### Density, shear modulus and elastic constant C44 of crystals of space group P6/mmm

The table lists the density, shear modulus and elastic constant C44 of 17 crystals of space group P6/mmm. All values were calculated with PET-OMAD-S in UPET.

```json
[
  {"crystal": "Hf3TaB8", "density (g/cm³)": 11.7, "shear modulus (GPa)": 205.7, "C44 (GPa)": 228.33},
  {"crystal": "MgTi3B8", "density (g/cm³)": 4.1, "shear modulus (GPa)": 218.6, "C44 (GPa)": 203.08},
  {"crystal": "Hf3AlB8", "density (g/cm³)": 9.5, "shear modulus (GPa)": 178.6, "C44 (GPa)": 169.64},
  {"crystal": "MgSc3B8", "density (g/cm³)": 3.5, "shear modulus (GPa)": 168.7, "C44 (GPa)": 142.58},
  {"crystal": "WB2", "density (g/cm³)": 13.1, "shear modulus (GPa)": 147.1, "C44 (GPa)": 130.29},
  {"crystal": "YCo3B2", "density (g/cm³)": 7.6, "shear modulus (GPa)": 109.7, "C44 (GPa)": 127.26},
  {"crystal": "LuCo3B2", "density (g/cm³)": 10.1, "shear modulus (GPa)": 116.5, "C44 (GPa)": 120.65},
  {"crystal": "LaYRu6B4", "density (g/cm³)": 9.3, "shear modulus (GPa)": 85.3, "C44 (GPa)": 96.77},
  {"crystal": "MgB2", "density (g/cm³)": 2.7, "shear modulus (GPa)": 121.8, "C44 (GPa)": 67.88},
  {"crystal": "HfAl3B8", "density (g/cm³)": 5.4, "shear modulus (GPa)": 116.9, "C44 (GPa)": 54.06},
  {"crystal": "BaLaSi4", "density (g/cm³)": 4.8, "shear modulus (GPa)": 29.1, "C44 (GPa)": 50.52},
  {"crystal": "CaCu5", "density (g/cm³)": 6.8, "shear modulus (GPa)": 44.4, "C44 (GPa)": 47.62},
  {"crystal": "SrLaGe4", "density (g/cm³)": 5.9, "shear modulus (GPa)": 12.2, "C44 (GPa)": 29.63},
  {"crystal": "LaCu5", "density (g/cm³)": 8.3, "shear modulus (GPa)": 31.2, "C44 (GPa)": 28.99},
  {"crystal": "SrGa2Au3", "density (g/cm³)": 11.3, "shear modulus (GPa)": 27.3, "C44 (GPa)": 27.69},
  {"crystal": "BaSrCd10", "density (g/cm³)": 7.6, "shear modulus (GPa)": 23.8, "C44 (GPa)": 24.67},
  {"crystal": "KYAu10", "density (g/cm³)": 14.4, "shear modulus (GPa)": 32.2, "C44 (GPa)": 23.87}
]
```

The density ranges from 2.7 g/cm³ for MgB2 to 14.4 g/cm³ for KYAu10. Sorting these crystals by density gives no clear pattern in the elastic constant C44. Consider the 3 crystals that contain magnesium. Their density has a mean of 3.4 g/cm³. The other crystals have a mean density of 9.0 g/cm³.